The table below lists the density, volume per atom, formation energy and maximum zone-centre phonon frequency without LO shift of 11 crystals of three elements. All values were calculated with r2SCAN in the unnamed plane-wave code.

| crystal | density (g/cm³) | volume per atom (Å³) | formation energy (eV/atom) | max. phonon at Γ, no LO shift (cm⁻¹) |
|---|---|---|---|---|
| ScBiO3 (R-3c) | 7.652 | 13.10 | −2.46 | 679.3 |
| ScInN2 (Pmmn) | 6.495 | 12.00 | −1.03 | 584.4 |
| Cd2BiCl (R3m) | 5.576 | 34.93 | −0.33 | 151.9 |
| NiAuO2 (R-3m) | 10.487 | 11.39 | −0.78 | 593.8 |
| RbNiCl3 (P6_3/mmc) | 3.340 | 24.91 | −1.58 | 288.4 |
| BaCu2As2 (I4/mmm) | 6.602 | 20.84 | −0.62 | 192.4 |
| Na3TaSe4 (I-43m) | 4.508 | 26.05 | −1.16 | 267.9 |
| HfTiO4 (Cm) | 6.050 | 13.28 | −3.49 | 882.1 |
| InCu3O2 (R-3m) | 5.933 | 15.74 | −0.51 | 620.6 |
| Hg2TeSe (P3m1) | 7.752 | 32.55 | −0.21 | 158.1 |
| AlAgTe2 (P3m1) | 5.995 | 27.01 | −0.30 | 298.0 |

There is a tendency in the table: where the maximum zone-centre phonon frequency without LO shift is higher, the volume per atom is usually smaller. It is a tendency, not a strict law, so some crystals may not follow it. We can see an exception when we compare HfTiO4 with NiAuO2. HfTiO4 has the higher maximum zone-centre phonon frequency without LO shift (882.1 cm⁻¹ against 593.8 cm⁻¹), and yet its volume per atom of 13.28 Å³ is larger than the 11.39 Å³ of NiAuO2. Likewise, AlAgTe2 and BaCu2As2 do not fit the tendency. The maximum zone-centre phonon frequency without LO shift of AlAgTe2 (298.0 cm⁻¹) is higher than that of BaCu2As2 (192.4 cm⁻¹), while the volume per atom of AlAgTe2 (27.01 Å³) is larger than the volume per atom of BaCu2As2 (20.84 Å³). Among these crystals, the maximum zone-centre phonon frequency without LO shift is highest for HfTiO4, where it reaches 882.1 cm⁻¹. It is lowest for Cd2BiCl, at 151.9 cm⁻¹. Taking the mean maximum zone-centre phonon frequency without LO shift over the 4 crystals that contain oxygen gives 694.0 cm⁻¹. For the remaining crystals, the mean is 277.3 cm⁻¹.